# Results for crystals that contain beryllium: density, formation energy and band gap

For this table we calculated the density, formation energy and band gap of 7 crystals that contain beryllium, using LDA as implemented in ABINIT. Mean atomic masses are taken from the formulas and are not part of the calculated output.

```
crystal   structure  density (g/cm³)  formation energy (eV/atom)  mean atomic mass (u)  band gap (eV)
MgBeSe2        P3m1            3.842                     -0.9273                 47.81          2.622
Be2HgS3        P3m1            5.164                     -0.7650                 52.47          1.111
LiBeP        P4/nmm            2.111                     -0.6239                 15.64          1.035
LiBeAs       P4/nmm            3.696                     -0.5206                 30.29          0.925
LiBeSb       P4/nmm            4.514                     -0.2450                 45.90          0.656
BePd2        I4/mmm           10.402                     -0.5242                 73.95          0.000
ZnBe2Cu3      P-3m1            7.498                     -0.0840                 45.67          0.000
```

If you sort by density, BePd2 comes out on top with 10.402 g/cm³, while LiBeP sits at the bottom with 2.111 g/cm³. There is a general trend in the table for the density to be higher where the mean atomic mass is higher. The trend does not hold for MgBeSe2 and ZnBe2Cu3. MgBeSe2 has a higher mean atomic mass than ZnBe2Cu3 (47.81 u and 45.67 u). Its density of 3.842 g/cm³ is still lower than the 7.498 g/cm³ of ZnBe2Cu3. Even with heavier atoms, MgBeSe2 is less dense than ZnBe2Cu3, since its volume per atom of 20.7 Å³ is larger than the 10.1 Å³ of ZnBe2Cu3. Grouping the rows helps here: the crystals that contain lithium, 3 in all, have a mean density of 3.440 g/cm³, and the others have a mean of 6.726 g/cm³.

As is usual for LDA, volumes are likely slightly too small and densities slightly too high.